The table lists the lattice parameter c and formation energy of 10 crystals of space group Pbam. All values were calculated with r2SCAN in the unnamed code.

```json
[
  {"crystal": "Ca2Ir2O5", "c (Å)": 3.93, "formation energy (eV/atom)": -1.75},
  {"crystal": "Nb2Pd3Se8", "c (Å)": 3.59, "formation energy (eV/atom)": -0.73},
  {"crystal": "Ca2Mn2O5", "c (Å)": 3.78, "formation energy (eV/atom)": -2.63},
  {"crystal": "Sc2Pt3Si2", "c (Å)": 4.05, "formation energy (eV/atom)": -1.29},
  {"crystal": "HfCd2O4", "c (Å)": 3.21, "formation energy (eV/atom)": -2.30},
  {"crystal": "Ca2PtO4", "c (Å)": 3.23, "formation energy (eV/atom)": -2.21},
  {"crystal": "Nb2S5", "c (Å)": 3.98, "formation energy (eV/atom)": -0.81},
  {"crystal": "Ca2Cr2O5", "c (Å)": 3.90, "formation energy (eV/atom)": -2.68},
  {"crystal": "Nb2Pd3Te8", "c (Å)": 3.84, "formation energy (eV/atom)": -0.49},
  {"crystal": "LuRuB4", "c (Å)": 3.50, "formation energy (eV/atom)": -0.70}
]
```

Of all crystals in the table, Nb2Pd3Te8 has the highest formation energy, at -0.49 eV/atom. The lowest formation energy belongs to Ca2Cr2O5, at -2.68 eV/atom. Compare the formation energy with the lattice parameter c. No clear pattern connects the two in this table. The mean formation energy is -2.31 eV/atom for the 5 crystals that contain oxygen. It is -0.80 eV/atom for the others.